Calculations with r2SCAN in GPAW 26.7.0 provided the density and mean nearest-neighbour distance for the 10 crystals of space group I4/mmm in the following table. Unlike the other columns, the mean atomic mass follows from the formula alone and was not calculated.

```json
[
  {"crystal": "ZrTi2CN2", "mean atomic mass (u)": 37.8, "density (g/cm³)": 5.834, "mean nearest-neighbour distance (Å)": 2.1195},
  {"crystal": "NaAgO", "mean atomic mass (u)": 49.0, "density (g/cm³)": 4.744, "mean nearest-neighbour distance (Å)": 2.1523},
  {"crystal": "SrFe2P2", "mean atomic mass (u)": 52.3, "density (g/cm³)": 5.267, "mean nearest-neighbour distance (Å)": 2.3926},
  {"crystal": "Cr2Ga", "mean atomic mass (u)": 57.9, "density (g/cm³)": 7.817, "mean nearest-neighbour distance (Å)": 2.4507},
  {"crystal": "SrCu2P2", "mean atomic mass (u)": 55.3, "density (g/cm³)": 5.475, "mean nearest-neighbour distance (Å)": 2.5553},
  {"crystal": "Al2Pt", "mean atomic mass (u)": 83.0, "density (g/cm³)": 9.153, "mean nearest-neighbour distance (Å)": 2.5928},
  {"crystal": "TiMn2Ga5", "mean atomic mass (u)": 63.3, "density (g/cm³)": 7.218, "mean nearest-neighbour distance (Å)": 2.6159},
  {"crystal": "MgAl2", "mean atomic mass (u)": 26.1, "density (g/cm³)": 2.428, "mean nearest-neighbour distance (Å)": 2.8662},
  {"crystal": "Zr2Zn", "mean atomic mass (u)": 82.6, "density (g/cm³)": 6.737, "mean nearest-neighbour distance (Å)": 2.9189},
  {"crystal": "Al3In", "mean atomic mass (u)": 48.9, "density (g/cm³)": 4.414, "mean nearest-neighbour distance (Å)": 2.9333}
]
```

The mean nearest-neighbour distance and the mean atomic mass show no clear relation in this table.